**Calculated mean nearest-neighbour distance and minimum direct gap for crystals that contain niobium**

The following mean nearest-neighbour distance and minimum direct gap of 10 crystals that contain niobium were calculated with the unnamed code at the PBE+D3(BJ) level.

```
crystal            mean nearest-neighbour distance (Å)  minimum direct gap (eV)
NbReMoS6 (Cm)                                    2.399                     0.97
NbBr5 (I4/m)                                     2.507                     1.14
ScNbS4 (I-4)                                     2.308                     1.98
Nb2O5 (P2_1/m)                                   1.843                     2.90
NbSbS4 (I-4)                                     2.341                     0.63
Ba2ScNbO6 (Fm-3m)                                2.196                     2.78
KNbO3 (P4mm)                                     2.098                     2.48
NaNbCl6 (P2_1/c)                                 2.414                     2.26
NbF5 (I4/m)                                      1.901                     4.53
NbAsS4 (I-4)                                     2.310                     0.50
```

Among these crystals, the largest mean nearest-neighbour distance belongs to NbBr5 and the smallest mean nearest-neighbour distance to Nb2O5. A larger minimum direct gap generally goes with a smaller mean nearest-neighbour distance across these crystals. Compare NbBr5 with NbAsS4: the minimum direct gap is 1.14 eV against 0.50 eV, while the mean nearest-neighbour distance is 2.507 Å against 2.310 Å, so the mean nearest-neighbour distance of NbBr5 is larger despite its larger minimum direct gap.